## Calculated Fermi velocities for crystals that contain nickel

The table below lists the Fermi velocities of 8 crystals that contain nickel, calculated with MS2 in GPAW. All structures were relaxed with PBEsol before these calculations were carried out. The mean atomic mass in the table is not a result of the calculations but follows directly from the formula.

```
crystal  structure  mean Fermi velocity (×10⁵ m/s)  mean atomic mass (u)
LiNiSO         R3m                            2.54                 28.42
NiSe      wurtzite                            3.78                 68.83
Ni2AsI         R3m                            4.03                 79.80
AlNi2Ag    Heusler                            5.00                 63.06
NiCu2Ag       P4mm                            5.30                 73.41
AlNiCu        P3m1                            5.38                 49.74
NiTe2    CdI2 type                            5.85                104.63
AlGaNi2    Heusler                            7.22                 53.52
```

The lowest Fermi velocity is obtained for LiNiSO (2.54 ×10⁵ m/s) and the highest Fermi velocity for AlGaNi2 (7.22 ×10⁵ m/s). No consistent tendency linking mean atomic mass to Fermi velocity can be made out from these data. A mean Fermi velocity of 5.87 ×10⁵ m/s is obtained for the 3 crystals that contain aluminium, compared with 4.30 ×10⁵ m/s for the others.